Here we look at 7 crystals of space group P4/nmm. For each one, the table gives the mean nearest-neighbour distance, density of states near the Fermi level, c-axis Drude plasma energy and basal-plane product of resistivity and mean free path, calculated with PBE using VASP 6.6.1.

| crystal | mean nearest-neighbour distance (Å) | DOS within 0.2 eV of the Fermi level (states/eV per atom) | c-axis Drude plasma energy (eV) | basal-plane product of resistivity and mean free path (×10⁻¹⁶ Ω m²) |
|---|---|---|---|---|
| ZrCd | 3.116 | 0.730 | 4.338 | 11.587 |
| TaNb | 2.866 | 1.479 | 8.191 | 4.634 |
| TaMo | 2.774 | 0.603 | 6.968 | 7.025 |
| TaPd | 2.715 | 0.551 | 3.744 | 9.973 |
| ZrS | 2.620 | 0.644 | 2.881 | 6.888 |
| TiPdGe | 2.613 | 0.839 | 3.120 | 5.836 |
| CoCu | 2.474 | 0.840 | 5.744 | 6.217 |

The density of states near the Fermi level spans a range from 0.551 states/eV per atom for TaPd up to 1.479 states/eV per atom for TaNb. These are the lowest and highest values in the table. Comparing any two crystals in the table, the one with the higher density of states near the Fermi level will usually have the smaller basal-plane product of resistivity and mean free path. This is a general pattern rather than a rule without exceptions. We can see an exception when we compare ZrCd with TaMo. ZrCd has the higher density of states near the Fermi level (0.730 states/eV per atom against 0.603 states/eV per atom), and yet its basal-plane product of resistivity and mean free path of 11.587 ×10⁻¹⁶ Ω m² is larger than the 7.025 ×10⁻¹⁶ Ω m² of TaMo.